**Table of distance to the site's neighbours, change in volume per atom, gap between filled and empty levels and maximum atomic spin moment for point defects in crystals that contain sulfur**

The table contains 6 point defects in crystals that contain sulfur. For each crystal it shows the distance to the site's neighbours, change in volume per atom, gap between filled and empty levels and maximum atomic spin moment, calculated with PBEsol in the unnamed plane-wave code.

```
crystal,crystal structure,defect,mean distance to neighbours (Å),change in volume (%),gap between filled and empty levels (eV),max. spin moment of an atom (μB)
Zn2AlCuS4,I-42m,"Ti-doped, cell of 40 atoms",2.335,0.465,0.207,0.744
Cu2ZnSnS4,I-4,"Mn-doped, cell of 32 atoms",2.348,0.289,0.000,3.959
ZnS,wurtzite,"Pd-doped, cell of 36 atoms",2.369,0.254,0.000,0.760
Cu2SiS3,Cmc2_1,"Cl-doped, cell of 36 atoms",2.510,1.405,0.033,0.180
Ga2S3,P6_1,"Pb-doped, cell of 30 atoms",2.743,4.042,0.168,0.258
TiNiBi2S6,R3,"Pb-doped, cell of 40 atoms",2.865,-0.609,0.000,1.032
```

Crystals with a larger gap between filled and empty levels mostly have a larger change in volume per atom as well. This is a tendency, not a strict rule. Compare Ti-doped Zn2AlCuS4 and Cl-doped Cu2SiS3. Ti-doped Zn2AlCuS4 has the larger gap between filled and empty levels, 0.207 eV against 0.033 eV. Its change in volume per atom, however, is smaller: 0.465 % against 1.405 %.